Gap between filled and empty levels and maximum atomic spin moment of point defects in crystals that contain oxygen

This table contains 17 point defects in crystals that contain oxygen. Their gap between filled and empty levels and maximum atomic spin moment were computed with PBEsol+U in VASP 6.6.1. Prior to these calculations, the structures were relaxed with r2SCAN.

```
crystal          crystal structure                                      defect  gap between filled and empty levels (eV)  max. spin moment of an atom (μB)
WO3                         P2_1/c                  Ti-doped, cell of 32 atoms                                      0.00                             0.000
TaInO4                        P2/c                  Zn-doped, cell of 24 atoms                                      0.00                             0.088
YGaO3                       P6_3cm                  Zn-doped, cell of 30 atoms                                      0.00                             0.137
ScVO4                       I4_1/a                  Pb-doped, cell of 24 atoms                                      0.00                             0.162
GeO2                          Pbcn                   B-doped, cell of 24 atoms                                      0.23                             0.415
LiNbO3                         R3c                  Ga-doped, cell of 40 atoms                                      0.32                             0.461
HfW2O8                       P-3m1                  Ta-doped, cell of 33 atoms                                      0.00                             0.468
TiO2                      I4_1/amd                  Rh-doped, cell of 30 atoms                                      0.00                             0.586
ZnMoO4                        P2/c                  Cu-doped, cell of 24 atoms                                      1.52                             0.736
YCuO2                         R-3m                  Ti-doped, cell of 28 atoms                                      1.78                             0.897
BiVO4                       I4_1/a                                    12.5% Cl                                      1.77                             1.003
HfVO4                       Pmn2_1                  Bi-doped, cell of 24 atoms                                      1.14                             1.051
GeNi2O4                     spinel                   B-doped, cell of 28 atoms                                      0.00                             1.766
SrTiO3                      I4/mcm                  Mn-doped, cell of 40 atoms                                      1.34                             2.957
MgAl2O4                       Cmcm                  Fe-doped, cell of 42 atoms                                      3.32                             3.743
MgMnO2                        C2/m                  Fe-doped, cell of 32 atoms                                      2.34                             4.595
Li4Nb3Mn3Te2O16                 Cm  Li vacancy (site 2 of 4), cell of 27 atoms                                      1.02                             4.603
```

The largest maximum atomic spin moment in the table is found for the Li vacancy in Li4Nb3Mn3Te2O16 (4.603 μB), the smallest for Ti-doped WO3 (0.000 μB). Crystals with a larger gap between filled and empty levels tend to have a larger maximum atomic spin moment as well. The tendency is not followed by Ga-doped LiNbO3 and B-doped GeNi2O4. Although the gap between filled and empty levels of Ga-doped LiNbO3 is larger (0.32 eV against 0.00 eV), its maximum atomic spin moment is smaller than that of B-doped GeNi2O4 (0.461 μB against 1.766 μB).